Films that contain nitrogen: calculated density of states near the Fermi level and work function

The following data cover 14 films that contain nitrogen. For each crystal they give the density of states near the Fermi level and work function, calculated with LDA in VASP 6.6.1. All calculations start from structures that had been relaxed with PBEsol.

```
crystal            crystal structure                   film  DOS within 0.2 eV of the Fermi level (states/eV per atom)  work function (eV)
Sr2N(11-20)                     R-3m                  5.7 Å                                                      0.628                 2.5
Ca2N(11-20)                     R-3m                  5.3 Å                                                      0.624                 2.6
TiN(110)                   rock salt                 10.4 Å                                                      0.456                 3.5
Ti3CN2(010)                     Immm                  6.3 Å                                                      0.306                 3.5
Zr2N(001)                     rutile                  4.9 Å                                                      0.976                 3.6
ScN(110)                   rock salt                  4.7 Å                                                      0.299                 3.7
TiVN2(110)                    P4/mmm                 10.3 Å                                                      0.684                 3.8
Hf5NbN6(100)                    C2/m                 14.2 Å                                                      0.478                 3.9
Zr2HfN3(10-10)                 P-3m1                 11.1 Å                                                      0.380                 4.0
TaNb3N4(100)                    Imm2                  7.3 Å                                                      0.555                 4.4
WN(11-20)                    WC type                  8.5 Å                                                      0.545                 4.8
Ta2NbN3(10-10)                     –  9 Å, N at the surface                                                      0.520                 4.9
Ta3Mo9C4N8(10-10)                  –  7 Å, C at the surface                                                      0.520                 5.0
Ta3Mo9P4N8(10-10)                  –  7 Å, P at the surface                                                      0.666                 5.2
```

The table shows no clear relation between the work function and the density of states near the Fermi level. Zr2N(001) shows the highest density of states near the Fermi level in the table, with 0.976 states/eV per atom. ScN(110) lies at the other end, with 0.299 states/eV per atom.